The table below lists the net spin moment per atom and mean nearest-neighbour distance of 12 films that contain oxygen, all calculated with HSE06 in the unnamed plane-wave code.

| crystal | crystal structure | film | net moment per atom (μB) | mean nearest-neighbour distance (Å) |
|---|---|---|---|---|
| BaY2NiO5(100) | Immm | 3.7 Å | 0.222 | 2.169 |
| Mg4VO5(001) | I4/m | 4.2 Å | 0.300 | 2.083 |
| La2MgMnO6(11-20) | R-3 | 5.5 Å | 0.300 | 1.949 |
| Nb2Cu3O8(001) | P-1 | 11.5 Å | 0.231 | 1.874 |
| CoAs2O6(10-11) | P-31m | 12.1 Å | 0.333 | 1.821 |
| SrCoGe2O6(001) | C2/c | 5.3 Å | 0.300 | 1.821 |
| NiMoO4(110) | Cmcm | 4.7 Å | 0.333 | 1.809 |
| CuWO4(001) | P2/c | 7.5 Å | 0.167 | 1.806 |
| MgVO3(110) | Cmcm | 18.6 Å | 0.200 | 1.795 |
| Mn2As2O7(110) | C2/m | 15.7 Å | 0.909 | 1.756 |
| Co2As2O7(110) | C2/m | 5.0 Å | 0.545 | 1.742 |
| Ba2CuP2O8(001) | C2/m | 6.6 Å | 0.077 | 1.730 |

The net spin moment per atom ranges from 0.077 μB for Ba2CuP2O8(001) up to 0.909 μB for Mn2As2O7(110). The mean nearest-neighbour distance does not follow the net spin moment per atom in any obvious way here. The 3 crystals that contain arsenic have a mean net spin moment per atom of 0.596 μB, while the others average 0.237 μB.